PBEsol calculations in the unnamed code supplied the electron affinity and mean nearest-neighbour distance of the 10 films with (11-20) faces in the following table.

```
crystal            crystal structure    film  electron affinity (eV)  mean nearest-neighbour distance (Å)
ZrZnN2(11-20)                   P3m1   4.9 Å                   2.547                               1.9250
Al2In3As5(11-20)                 R3m   6.3 Å                   4.768                               2.5337
PbTe(11-20)                NiAs type  13.5 Å                   3.952                               3.0965
LiSbO3(11-20)                    R-3   7.8 Å                   5.192                               1.9551
ZnS(11-20)                       R3m   3.8 Å                   3.172                               2.2342
SiGe6C(11-20)                   P3m1   9.5 Å                   4.466                               2.2408
AlIn4As2P3(11-20)                R3m   8.3 Å                   3.993                               2.4922
GaInS3(11-20)                    R3c   6.4 Å                   4.990                               2.3224
MgZnO2(11-20)                   R-3m   4.5 Å                   4.437                               2.0471
WSiC2(11-20)                    P3m1   7.7 Å                   4.759                               1.8851
```

Ordering the crystals by mean nearest-neighbour distance does not bring the electron affinity into any recognisable order. The largest mean nearest-neighbour distance belongs to PbTe(11-20) (3.0965 Å) and the smallest to WSiC2(11-20) (1.8851 Å).